Maximum gap near the Fermi level, defect formation energy, maximum shift of a host atom and outward shift of the neighbours for a set of antimony vacancies

For 9 antimony vacancies, maximum gap near the Fermi level, defect formation energy, maximum shift of a host atom and outward shift of the neighbours were computed at the LDA level using CP2K and are summarized in the table.

| crystal | crystal structure | defect | max. gap near the Fermi level (eV) | defect formation energy (eV) | max. shift of a host atom (Å) | mean outward shift of neighbours (Å) |
|---|---|---|---|---|---|---|
| BiSbSe3 | – | Sb vacancy, sheet, cell of 34 atoms | 0.8 | 2.50 | 0.2 | 0.016 |
| GeSb2Te2Se2 | R3m | Sb vacancy (next to 3 Se and 3 Te), cell of 27 atoms | 0.3 | 1.25 | 0.3 | −0.005 |
| TiCdSb2S6 | R3 | Sb vacancy (site 2 of 2), cell of 29 atoms | 0.7 | 2.25 | 0.3 | −0.020 |
| GeBiSbTe4 | R3m | Sb vacancy, cell of 27 atoms | 0.3 | 1.02 | 0.4 | −0.029 |
| GeBiSb3Te7 | P3m1 | Sb vacancy (site 2 of 3), cell of 35 atoms | 0.3 | 1.71 | 0.2 | −0.031 |
| GeSb2Te4 | R3m | Sb vacancy (site 2 of 2), cell of 27 atoms | 0.3 | 0.86 | 0.4 | −0.041 |
| BiSbTeSe2 | – | Sb vacancy, sheet, cell of 19 atoms | 0.7 | 2.54 | 0.3 | −0.043 |
| ScGe2SbTe5 | P3m1 | Sb vacancy, cell of 35 atoms | 0.5 | 1.26 | 0.2 | −0.097 |
| AlSb | zinc blende | Sb vacancy, cell of 31 atoms | 0.5 | 3.87 | 0.3 | −0.324 |

- Crystals with a higher defect formation energy tend to have a larger maximum gap near the Fermi level.
- The Sb vacancy in AlSb deviates from this trend: its defect formation energy (3.87 eV) exceeds that of the Sb vacancy in BiSbSe3 (2.50 eV), yet its maximum gap near the Fermi level (0.5 eV) is smaller than that of the Sb vacancy in BiSbSe3 (0.8 eV).
- Mean defect formation energy: 1.22 eV for the 5 crystals that contain germanium, 2.79 eV for the rest.